## Calculated minimum direct gaps of crystals that contain boron

We ran optB88-vdW calculations in SIESTA 5.4.2 for 9 crystals that contain boron and report their minimum direct gaps in the following table. Before these calculations, the structures had been relaxed with rev-vdW-DF2. Unlike the other columns, the mean atomic mass is simply worked out from the formula.

```
crystal   structure  mean atomic mass (u)  minimum direct gap (eV)
BN         P6_3/mmc                    12                      3.5
AlGa2BN4       P3m1                    29                      2.7
Ga2InBN4       P3m1                    40                      1.0
AlB2N3     P6_3/mmc                    15                      2.3
Al2GaBN4       Pmm2                    24                      2.5
InB7N8         Cmm2                    19                      2.9
AlBN2          Amm2                    16                      3.4
BN             Fmm2                    12                      4.5
Al3B5N8          C2                    15                      3.0
```

At the top of the range in minimum direct gap sits BN (Fmm2) with 4.5 eV, and at the bottom Ga2InBN4 with 1.0 eV. In most cases, the crystal with the higher mean atomic mass has the smaller minimum direct gap. Against the tendency, the minimum direct gap of InB7N8 is larger than that of AlB2N3 (2.9 eV against 2.3 eV), even though InB7N8 has the higher mean atomic mass (19 u against 15 u). The mean minimum direct gap is 2.1 eV among the 3 crystals that contain gallium and 3.3 eV among all others.